Crystals that contain tin: densities of states near the Fermi level

We calculate the densities of states near the Fermi level of 12 crystals that contain tin with r2SCAN in the unnamed plane-wave code and collect the values in the table below. We take the crystal structures from an earlier relaxation with PBEsol. We obtain the mean atomic mass from the formula, not from the calculations.

| crystal | structure | DOS within 0.2 eV of the Fermi level (states/eV per atom) | mean atomic mass (u) |
|---|---|---|---|
| Co3Ag3Sn2 | P4mm | 0.62 | 92.2 |
| Ti3Sn | Fm-3m | 0.52 | 65.6 |
| Ni3Ag3Sn2 | Pm | 0.45 | 92.1 |
| CoAgSn2 | Pmn2_1 | 0.40 | 101.1 |
| AgAuSn | I4/mmm | 0.33 | 141.2 |
| CuAuSn2 | P-6m2 | 0.32 | 124.5 |
| CuAgSn | I4/mmm | 0.31 | 96.7 |
| PtSn4 | Ccce | 0.27 | 134.0 |
| CdAg5Sn2 | Pmm2 | 0.23 | 111.1 |
| Ba2RuSnO6 | P4/mmm | 0.18 | 59.0 |
| FeCu2SnSe4 | I-42m | 0.14 | 77.2 |
| SiSn | R3m | 0.09 | 73.4 |

Sorting by the density of states near the Fermi level leaves the mean atomic mass without any clear pattern. We split the table: the 6 crystals that contain silver average 0.39 states/eV per atom in density of states near the Fermi level, the others 0.25 states/eV per atom.